## Crystals of space group I4/mcm: maximum atomic spin moment and volume per atom

The table below lists the maximum atomic spin moment and volume per atom of 15 crystals of space group I4/mcm, all calculated with PBE in VASP.

```
crystal      max. spin moment of an atom (μB)  volume per atom (Å³)
V5SiB2                                   0.00                  11.2
VFe4PC2                                  1.03                   9.4
YGa4Ni9                                  0.00                  13.2
BaCo4Cu5Ge4                              1.47                  14.7
LaNi9Ge4                                 0.00                  13.4
ZnNiSn4                                  0.00                  22.0
FeGe2                                    1.45                  14.5
SrZn2Co4                                 1.44                  15.8
BaNi4Cu5Ge4                              0.00                  14.6
Nb9Co4Ge                                 0.00                  15.8
Fe5GeB2                                  2.21                  10.2
Mn3SiC                                   1.83                  10.6
MnSn2                                    2.49                  19.9
AlGa4Ni                                  0.00                  16.2
Co2Ir                                    1.73                  13.6
```

For LaNi9Ge4 the volume per atom is 13.4 Å³ and the maximum atomic spin moment 0.00 μB. For Co2Ir the values are 13.6 Å³ and 1.73 μB, so only the maximum atomic spin moment differs appreciably. The volume per atom and the maximum atomic spin moment appear to be unrelated for the crystals considered here. A mean maximum atomic spin moment of 0.00 μB is found for the 5 crystals that contain nickel, against 1.36 μB for all other entries.

The densities obtained with PBE are usually slightly too low, since the calculated volumes are usually slightly larger than measured.